**Densities of states near the Fermi level in a set of crystals that contain silicon**

For 10 crystals that contain silicon, the densities of states near the Fermi level were obtained from PBEsol calculations carried out with CP2K 2026.2, and the results are collected in the following table. The underlying structures are those obtained from an earlier relaxation with r2SCAN. The mean atomic mass is not a result of the calculations but follows directly from the chemical formula.

```
crystal,structure,DOS within 0.2 eV of the Fermi level (states/eV per atom),mean atomic mass (u)
Ti2CoNi2Si4,P3m1,0.321,42.7
HfTiSi4,F222,0.343,56.4
ZrSi,Pnma,0.262,59.7
ZrNiRuSi2,I-4m2,0.478,61.4
TaWMoSi6,Fmm2,0.264,69.9
Zr2SiGe,Pmmm,0.418,70.8
NiPtSi2,P4mm,0.264,77.5
CoNiPt2Si4,Pm,0.300,77.5
TaSi2,P6_222,0.354,79.0
Hf2TaSi2,P4/mbm,0.385,118.8
```

The mean atomic mass and the density of states near the Fermi level show no evident connection across these crystals. A mean density of states near the Fermi level of 0.386 states/eV per atom is found for the 3 entries that contain zirconium, against 0.319 states/eV per atom for the rest of the table.